Band gap, electron affinity and ionisation energy for a set of films with (11-20) faces that contain sulfur

For 10 films with (11-20) faces that contain sulfur, the table gives the band gap, electron affinity and ionisation energy as calculated with LDA in CP2K. The structures used here are those relaxed with r2SCAN.

| crystal | crystal structure | film | band gap (eV) | electron affinity (eV) | ionisation energy (eV) |
|---|---|---|---|---|---|
| Cd2SeS(11-20) | P3m1 | 8.4 Å | 1.596 | 4.5 | 6.082 |
| CdPb4Te4S(11-20) | R3m | 8.8 Å | 0.903 | 4.1 | 5.000 |
| MgCdS2(11-20) | R3m | 4.1 Å | 2.697 | 3.9 | 6.563 |
| Sn2Pb3Se4S(11-20) | R3m | 8.5 Å | 0.874 | 3.8 | 4.695 |
| Pb5Se2S3(11-20) | R-3m | 8.5 Å | 1.070 | 3.7 | 4.812 |
| Ga4CdAs4S(11-20) | R3m | 4.0 Å | 1.737 | 3.7 | 5.446 |
| Mg3Se2S(11-20) | P3m1 | 8.3 Å | 2.679 | 3.7 | 6.356 |
| CdPbSeS(11-20) | R3m | 8.1 Å | 1.367 | 3.7 | 5.035 |
| ZnS(11-20) | R3m | 3.8 Å | 3.026 | 3.2 | 6.233 |
| La2SO2(11-20) | P-3m1 | 6.0 Å | 2.068 | 2.0 | 4.100 |

In most cases, a crystal whose band gap is larger also has a higher ionisation energy. Compare La2SO2(11-20) with CdPb4Te4S(11-20): the band gap is 2.068 eV and 0.903 eV, so La2SO2(11-20) has the larger band gap. The ionisation energy of La2SO2(11-20) (4.100 eV) is nevertheless lower than that of CdPb4Te4S(11-20) (5.000 eV).